Calculated values of ionisation energy and minimum direct gap for 7 films that contain tin are given below. All runs used RPBE in VASP. Geometry: relaxed with PBE prior to the calculations recorded here.

\begin{tabular}{lrrrr}
\hline
crystal & crystal structure & film & ionisation energy (eV) & minimum direct gap (eV) \\
\hline
Ge3Sn(11-20) & R3m & 12.7 Å, H-capped & 4.32 & 0.3 \\
GeSn2C(11-20) & R3m & 7.9 Å & 4.11 & 0.4 \\
SnO2(100) & P4\_2/nmc & 7.2 Å & 6.58 & 0.6 \\
Si3GeSn2(100) & Imm2 & 4.2 Å, H-capped & 4.78 & 1.4 \\
Tl2SnCl6(111) & Fm-3m & 17.8 Å & 7.27 & 2.7 \\
SnF2(001) & P4\_12\_12 & 15.0 Å & 5.67 & 3.5 \\
Rb2SnF6(10-10) & P-3m1 & 10.7 Å & 7.28 & 5.5 \\
\hline
\end{tabular}

The table showed a tendency for the ionisation energy to be higher in crystals whose minimum direct gap was larger. Against this tendency, the ionisation energy of GeSn2C(11-20) (4.11 eV) was lower than that of Ge3Sn(11-20) (4.32 eV), even though GeSn2C(11-20) had the larger minimum direct gap (0.4 eV against 0.3 eV). Rb2SnF6(10-10) came out with the largest minimum direct gap (5.5 eV), while Ge3Sn(11-20) had the smallest minimum direct gap (0.3 eV).